## Point defects in crystals that contain magnesium: calculated maximum shift of a host atom and defect formation energy

We calculate the maximum shift of a host atom and defect formation energy of 8 point defects in crystals that contain magnesium with MACE-MPA-0+D3(BJ) in MACE 0.3.16, and the table below gives the results.

| crystal | crystal structure | defect | max. shift of a host atom (Å) | defect formation energy (eV) |
|---|---|---|---|---|
| MgZnSe2 | R-3m | Mg-on-Zn antisite, cell of 28 atoms | 0.03 | -1.792 |
| MgCdSeS | R3m | S-on-Se antisite, cell of 28 atoms | 0.10 | -0.358 |
| MgCu2SnTe4 | I-4 | Cu vacancy (site 2 of 2), cell of 31 atoms | 0.18 | 0.285 |
| MgCl2 | CdI2 type | Cl vacancy, cell of 26 atoms | 0.20 | 0.381 |
| Li6MgCl8 | Fm-3m | Cl vacancy (6-fold site), cell of 29 atoms | 0.20 | 3.695 |
| MgZn2CdO4 | R3m | Cd vacancy, cell of 31 atoms | 0.17 | 3.822 |
| MgZnSiO4 | Imma | O vacancy (next to 1 Mg, 2 Si and 1 Zn), cell of 27 atoms | 0.87 | 6.666 |
| Mg3In2SiO8 | Cm | In vacancy (site 1 of 2), cell of 27 atoms | 0.46 | 8.329 |

The O vacancy in MgZnSiO4 has the largest maximum shift of a host atom in the table, 0.87 Å, and the Mg-on-Zn antisite in MgZnSe2 has the smallest maximum shift of a host atom, 0.03 Å. The maximum shift of a host atom tends to rise with the defect formation energy: where the defect formation energy is higher, the maximum shift of a host atom is mostly larger too. The Cd vacancy in MgZn2CdO4 and the Cl vacancy in MgCl2 go against this tendency. The defect formation energy of the Cd vacancy in MgZn2CdO4 is higher (3.822 eV against 0.381 eV), yet its maximum shift of a host atom is smaller (0.17 Å against 0.20 Å). The mean maximum shift of a host atom comes to 0.50 Å for the 3 crystals that contain oxygen and to 0.14 Å for the others.